## Computed minimum direct gaps, crystals that contain lead

The minimum direct gaps shown here were calculated for 10 crystals that contain lead with GPAW with local orbitals at the LDA level. All structures were taken from an earlier relaxation with r2SCAN+rVV10. The mean atomic mass needs no calculation, since it follows from each formula.

| crystal | structure | minimum direct gap (eV) | mean atomic mass (u) |
|---|---|---|---|
| Pb2TeSe | Pmn2_1 | 0.5 | 155.2 |
| Pb4Te2SeS | Pm | 0.6 | 149.4 |
| Pb8Te3Se4S | Pm | 0.3 | 149.3 |
| Pb4TeSe2S | Pm | 0.4 | 143.3 |
| Pb4Se3S | Pmm2 | 0.3 | 137.2 |
| YPbPI2 | P-6m2 | 0.8 | 116.2 |
| SnPbSeS | Amm2 | 0.6 | 109.2 |
| ScPbPI2 | P-6m2 | 1.0 | 107.4 |
| CdPbO2 | P4/nmm | 1.5 | 87.9 |
| BePbS2 | P-6m2 | 1.1 | 70.1 |

In general, the mean atomic mass decreases as the minimum direct gap increases, though not in every case. Pb4Te2SeS and Pb4Se3S go against this. Pb4Te2SeS has the larger minimum direct gap (0.6 eV against 0.3 eV), yet its mean atomic mass, 149.4 u, is higher than that of Pb4Se3S, 137.2 u. The 6 crystals that contain selenium have a mean minimum direct gap of 0.5 eV, the others one of 1.1 eV.